**Values of density of states near the Fermi level and distance to the site's neighbours in point defects in crystals that contain selenium**

Calculated density of states near the Fermi level and distance to the site's neighbours (method PBE, code GPAW) are tabulated for 9 point defects in crystals that contain selenium.

| crystal | crystal structure | defect | DOS within 0.4 eV of the Fermi level (states/eV per atom) | mean distance to neighbours (Å) |
|---|---|---|---|---|
| Ti3SeS2 | P-6m2 | 16.7% V | 0.511 | 2.4803 |
| VSe2 | – | 4.17% As, sheet | 0.605 | 2.5205 |
| RhSe2 | Pa-3 | 12.5% Sb | 0.575 | 2.5973 |
| Cu3AsSe4 | I-42m | Sn-doped, cell of 32 atoms | 0.448 | 2.6016 |
| NbWSe2S2 | – | 25% As, sheet | 0.536 | 2.6178 |
| PdSe2 | Pa-3 | Bi-doped, cell of 24 atoms | 0.552 | 2.7381 |
| PtSe2 | – | 8.33% Bi, sheet | 0.094 | 2.8436 |
| GaInSe3 | – | 25% Pb, sheet | 0.135 | 2.9175 |
| ZrTeSe | – | 25% Bi, sheet | 0.385 | 3.1214 |

Crystals with a higher density of states near the Fermi level tend to have a smaller distance to the site's neighbours. RhSe2 with 12.5% Sb has a higher density of states near the Fermi level than Ti3SeS2 with 16.7% V, 0.575 states/eV per atom against 0.511 states/eV per atom, but a larger distance to the site's neighbours, 2.5973 Å against 2.4803 Å. This runs against the trend. ZrTeSe with 25% Bi has the largest distance to the site's neighbours in the table (3.1214 Å), and Ti3SeS2 with 16.7% V has the smallest distance to the site's neighbours (2.4803 Å).